**Crystals that contain aluminium: effective hole mass and volume per atom**

Calculations with PBE+D3 in GPAW 26.7.0 gave the effective hole mass and volume per atom listed here. The table holds 15 crystals that contain aluminium.

```
crystal        structure  hole mass (mₑ)  volume per atom (Å³)
Al4SbAs3            Amm2             0.2                 24.70
Al2InAs3            P3m1             0.2                 24.91
AlP             wurtzite             0.4                 20.60
Al2InSb3            P3m1             0.1                 31.36
AlInO3              R-3c             1.7                 10.17
GaAlN2              P3m1             0.6                 11.29
Al4Se3S             P3m1             0.5                 24.33
InAlN2              P3m1             0.4                 13.03
GaAlP2              P3m1             0.3                 20.77
AlGa2In2P5            Cm             0.2                 22.65
AlGa2InAs4            Pm             0.1                 24.59
AlGa2In2As3P2         Cm             0.1                 24.20
Al2InP3             P3m1             0.3                 22.22
AlGa2InP4          P-4m2             0.2                 21.98
AlGa2InAs4         P-4m2             0.1                 24.64
```

Al2InSb3 has the largest volume per atom, at 31.36 Å³. AlInO3 has the smallest, at 10.17 Å³. Effective hole mass and volume per atom tend to move in opposite directions. Where the effective hole mass is larger, the volume per atom is usually smaller.

Al4SbAs3 and AlGa2In2As3P2 are one exception. The effective hole mass of Al4SbAs3 is larger (0.2 mₑ against 0.1 mₑ). But its volume per atom is larger (24.70 Å³ against 24.20 Å³). Al4Se3S and AlGa2InP4 are another exception. The effective hole mass of Al4Se3S is larger, 0.5 mₑ against 0.2 mₑ. Yet its volume per atom is larger: 24.33 Å³ against 21.98 Å³. In the series Al2InP3 22.22 Å³, Al2InAs3 24.91 Å³, Al2InSb3 31.36 Å³, one element moves down its group. The volume per atom rises steadily.